### Effective electron mass and band gap for a set of crystals that contain tin

The effective electron mass and band gap in the following table are calculated values. They were obtained with PBEsol in VASP for 16 crystals that contain tin. For the structure relaxation, PBE was used, which is not the method behind the values shown here. Keep in mind that the mean atomic mass is given by the formula. It is not an output of the calculations.

```
crystal               structure  electron mass (mₑ)  mean atomic mass (u)  band gap (eV)
ZnSnO3                      R32               0.171                  46.4           0.96
CaSnO3         cubic perovskite               0.202                  41.4           1.34
Ba3ZrSnPbO9                Amm2               0.240                  64.9           0.73
Ba3SrSn4O12               P-42m               0.257                  58.3           0.92
ZnCdSn2O4                    Cm               0.303                  59.9           0.99
HfSiGeSnO8                  P-1               0.325                  43.8           1.85
SrAl2SnO6                    R3               0.335                  35.6           2.06
Si7SnC8                      Pm               0.349                  25.7           1.40
Sr4Zr2SnPbO12              P4/m               0.377                  52.5           1.72
HfSi2SnO8                 I-4m2               0.396                  40.1           2.53
SiSn3S8                      C2               0.423                  53.4           2.02
Rb2SnBr3Cl3                Fmm2               0.459                  70.6           1.62
SnPbCl4                    R-3m               0.489                  78.0           2.88
Si3SnS8                      C2               0.565                  38.3           2.21
SnSiO4                   C222_1               0.576                  35.1           2.88
Ba3Ti2SnO9               P4/mmm               0.645                  51.4           1.69
```

Of all crystals in the table, Ba3Ti2SnO9 has the largest effective electron mass (0.645 mₑ), and ZnSnO3 has the smallest effective electron mass (0.171 mₑ). The effective electron mass and the band gap tend to move together in this table, although not every pair of crystals follows the pattern. Not every pair fits. Take Ba3Ti2SnO9 (effective electron mass 0.645 mₑ, band gap 1.69 eV) and HfSi2SnO8 (effective electron mass 0.396 mₑ, band gap 2.53 eV): Ba3Ti2SnO9 has the larger effective electron mass, yet its band gap is smaller. The tendency is broken once more by Rb2SnBr3Cl3 and SrAl2SnO6. Although the effective electron mass of Rb2SnBr3Cl3 is larger (0.459 mₑ against 0.335 mₑ), the band gap of Rb2SnBr3Cl3 is smaller, with 1.62 eV against 2.06 eV.